Computed surface energy and work function for films with (11-20) faces that contain nitrogen

Here are the surface energy and work function of 14 films with (11-20) faces that contain nitrogen. None of these values is taken from experiment: each comes from my own PBE calculation in VASP.

| crystal | crystal structure | film | surface energy (J/m²) | work function (eV) |
|---|---|---|---|---|
| ZrHfTi2N4(11-20) | R-3m | 6.3 Å | 2.636 | 3.1 |
| HfTi3CN3(11-20) | R3m | 7.7 Å | 2.782 | 3.2 |
| ZrTaCN(11-20) | R3m | 9.6 Å | 2.698 | 3.3 |
| ZrMoN2(11-20) | P-6m2 | 9.0 Å | 1.437 | 3.7 |
| WN2(11-20) | P6_3/mmc | 4.4 Å | 3.230 | 3.9 |
| HfTaNb2N4(11-20) | P3m1 | 6.0 Å | 2.381 | 3.9 |
| ZrRuN2(11-20) | R-3m | 10.0 Å | 2.674 | 4.0 |
| NbN(11-20) | WC type | 10.4 Å | 2.849 | 4.1 |
| TaNbN2(11-20) | P-6m2 | 4.5 Å | 2.402 | 4.1 |
| TaNbCN(11-20) | P3m1 | 9.0 Å | 2.666 | 4.2 |
| VWCN(11-20) | R3m | 7.6 Å | 2.167 | 4.2 |
| NbMo2CN2(11-20) | P3m1 | 7.3 Å | 2.541 | 4.3 |
| NbWCN(11-20) | P3m1 | 7.4 Å | 3.165 | 4.3 |
| GaInN2(11-20) | R-3m | 4.8 Å | 1.532 | 4.7 |

Among these crystals, the work function of GaInN2(11-20) is largest, at 4.7 eV, while that of ZrHfTi2N4(11-20) is smallest, at 3.1 eV. Knowing the work function of a crystal in this table tells me little about its surface energy. Split into two groups, the table gives a mean work function of 3.4 eV for the 3 crystals that contain hafnium and 4.1 eV for all others.